# Calculated band gaps of crystals that contain indium

The table lists the band gaps of 11 crystals that contain indium, which I calculated with PBE in CP2K. The crystal structures had been relaxed with PBEsol before these calculations. Unlike the other columns, the mean atomic mass follows directly from the formula.

| crystal | structure | mean atomic mass (u) | band gap (eV) |
|---|---|---|---|
| Al3Ga2InN6 | Cm | 34.94 | 2.07 |
| Al2InN3 | P3m1 | 35.13 | 1.19 |
| YAl2InN4 | P2/m | 39.21 | 1.42 |
| AlGa4InAs6 | P3m1 | 72.52 | 0.22 |
| InRePb2O6 | Fm-3m | 81.14 | 0.00 |
| TiIn | P4/mmm | 81.34 | 0.00 |
| Al5InSb6 | C222 | 81.69 | 1.11 |
| AlIn3As4 | Pm | 83.89 | 0.15 |
| AlInSbAs | R3m | 84.62 | 0.00 |
| Ga2InSb2As | P3m1 | 95.45 | 0.00 |
| Ga2In4Sb5N | P3m1 | 101.79 | 0.00 |

In general, where the band gap is larger, the mean atomic mass tends to be lower. Compared with InRePb2O6, AlIn3As4 has a larger band gap (0.15 eV against 0.00 eV) and still a mean atomic mass that is higher (83.89 u against 81.14 u).